### Maximum gap near the Fermi level and maximum atomic spin moment of point defects in crystals that contain oxygen, calculated values

Using VASP 6.6.1 at the PBEsol+U level, I obtained the maximum gap near the Fermi level and maximum atomic spin moment of 8 point defects in crystals that contain oxygen, as listed below. The structures used here had already been relaxed with r2SCAN.

```
crystal    crystal structure                            defect  max. gap near the Fermi level (eV)  max. spin moment of an atom (μB)
MgNiO3                   R-3  H interstitial, cell of 41 atoms                                1.21                              1.05
ScVO4                 I4_1/a        Mn-doped, cell of 24 atoms                                1.51                              1.99
MgMnO2                  C2/m        Fe-doped, cell of 32 atoms                                2.34                              4.59
BiVO4               I4_1/amd         W-doped, cell of 36 atoms                                2.36                              0.50
TiO2                I4_1/amd        La-doped, cell of 30 atoms                                2.51                              0.16
LiNbO3                   R3c        Ga-doped, cell of 40 atoms                                2.86                              0.46
HfTi2GeO8                 P3                           12.5% N                                2.98                              0.52
CaWO4                 I4_1/a         V-doped, cell of 24 atoms                                3.68                              0.17
```

In this table Fe-doped MgMnO2 has the largest maximum atomic spin moment, 4.59 μB, and La-doped TiO2 the smallest, 0.16 μB. The maximum atomic spin moment and the maximum gap near the Fermi level tend to move in opposite directions: where the maximum atomic spin moment is larger, the maximum gap near the Fermi level is mostly smaller. The tendency does not hold for Fe-doped MgMnO2 and the H interstitial in MgNiO3: although the maximum atomic spin moment of Fe-doped MgMnO2 (4.59 μB) is larger than that of the H interstitial in MgNiO3 (1.05 μB), the maximum gap near the Fermi level of Fe-doped MgMnO2 (2.34 eV) is larger than that of the H interstitial in MgNiO3 (1.21 eV).